This table collects the mean nearest-neighbour distance, density and formation energy of 14 crystals that contain aluminium. The values come from PBEsol calculations carried out in GPAW 26.7.0. The column of mean atomic mass derives from composition alone.

\begin{tabular}{lrrrrr}
\hline
crystal & structure & mean atomic mass (u) & mean nearest-neighbour distance (Å) & density (g/cm³) & formation energy (eV/atom) \\
\hline
AlPt4 & I4/m & 161.46 & 2.72 & 18.074 & -0.459 \\
AlCu2Au & Heusler & 87.76 & 2.61 & 10.661 & -0.196 \\
AlCu2Au & F-43m & 87.76 & 2.61 & 10.635 & -0.230 \\
ZrAl2Ru3 & P-3m1 & 74.73 & 2.60 & 8.579 & -0.648 \\
AlCu4 & I4/m & 56.23 & 2.55 & 7.815 & -0.160 \\
AlAg & P3m1 & 67.43 & 2.72 & 6.842 & -0.048 \\
ScAlTe2H2 & Pmm2 & 54.86 & 2.23 & 5.413 & -0.410 \\
AlGaSe3 & R3c & 66.72 & 2.53 & 5.314 & -0.622 \\
AlIn2As3 & Cc & 80.23 & 2.52 & 5.091 & -0.278 \\
Y2AlSi2 & Immm & 52.19 & 2.66 & 4.370 & -0.805 \\
Al5Sb4P & Imm2 & 65.29 & 2.55 & 3.996 & -0.188 \\
AlGaS3 & Imma & 38.58 & 2.31 & 3.567 & -0.724 \\
Al2B4P3N3 & C2 & 19.35 & 1.73 & 3.092 & -0.297 \\
LiAlPI & P6\_3mc & 47.95 & 2.42 & 3.088 & -0.167 \\
\hline
\end{tabular}

A higher mean atomic mass generally goes with a larger mean nearest-neighbour distance. An exception is AlIn2As3. With a higher mean atomic mass than Y2AlSi2 (80.23 u and 52.19 u), it has the smaller mean nearest-neighbour distance (2.52 Å and 2.66 Å).